## A comparison of surface energy and mean nearest-neighbour distance across films with (11-20) faces

The following table gives calculated values of surface energy and mean nearest-neighbour distance for 20 films with (11-20) faces. All values were obtained with CHGNet 0.3.0 in the chgnet package.

| crystal | crystal structure | film | surface energy (J/m²) | mean nearest-neighbour distance (Å) |
|---|---|---|---|---|
| SrPbTe2(11-20) | R-3m | 7.1 Å | 0.30 | 3.197 |
| SnPbTeSe(11-20) | R3m | 6.6 Å | 0.17 | 2.904 |
| MgCdTe2(11-20) | R3m | 7.0 Å | 0.15 | 2.744 |
| PtRh(11-20) | R-3m | 9.5 Å | 1.54 | 2.665 |
| CoPd(11-20) | R-3m | 8.0 Å | 1.20 | 2.503 |
| AlGaSbP(11-20) | P3m1 | 8.2 Å | 0.28 | 2.425 |
| Zn2BeTeSe2(11-20) | P3m1 | 6.0 Å | 0.27 | 2.326 |
| LaYO3(11-20) | P3m1 | 5.7 Å | 0.97 | 2.233 |
| HfTaN2(11-20) | P-6m2 | 9.0 Å | 1.08 | 2.152 |
| ZrRuN2(11-20) | R-3m | 8.3 Å | 0.40 | 2.077 |
| Ga2PN(11-20) | P3m1 | 5.3 Å | 0.27 | 2.038 |
| MgSnO3(11-20) | R-3 | 8.0 Å | 1.15 | 2.027 |
| NaSbO3(11-20) | R-3 | 5.3 Å | 0.75 | 2.013 |
| NaTaO3(11-20) | R3c | 11.0 Å | 0.84 | 1.992 |
| PbSb2O6(11-20) | P-31m | 5.4 Å | 0.66 | 1.990 |
| Si2GeC(11-20) | R3m | 6.7 Å | 0.65 | 1.984 |
| MgZnO2(11-20) | P3m1 | 8.2 Å | 1.00 | 1.953 |
| HfAl2PbO6(11-20) | P-3m1 | 3.5 Å | 0.26 | 1.901 |
| LiAlO2(11-20) | R-3m | 7.0 Å | 1.51 | 1.884 |
| GeC(11-20) | R-3m | 9.8 Å | 0.40 | 1.749 |

The surface energy and the mean nearest-neighbour distance show no discernible correlation here.